### Calculated formation energy and net spin moment per atom of crystals that contain cobalt

Calculated with PBEsol in VASP, the formation energy and net spin moment per atom of 9 crystals that contain cobalt are summarized in the following table.

```
crystal            formation energy (eV/atom)  net moment per atom (μB)
CoH (rock salt)                       -0.0823                       0.6
MnFe2CoB2 (Cm)                        -0.3821                       0.8
TaCo6W (P-6m2)                        -0.2090                       0.0
CoRu5Si2Ge (Amm2)                     -0.2403                       0.2
Fe7CoB4 (Cmm2)                        -0.3698                       1.0
CoSi (Pnma)                           -0.6240                       0.1
ThCo2Si2 (I4/mmm)                     -0.8628                       0.2
ZrCo2Pt2 (I4/mmm)                     -0.3228                       0.6
Co6Ni5Ru3 (P3m1)                       0.1010                       0.7
```

The net spin moment per atom and the formation energy do not appear to be related in any systematic way here. The 3 crystals that contain silicon have a mean net spin moment per atom of 0.2 μB, compared with 0.6 μB for the rest.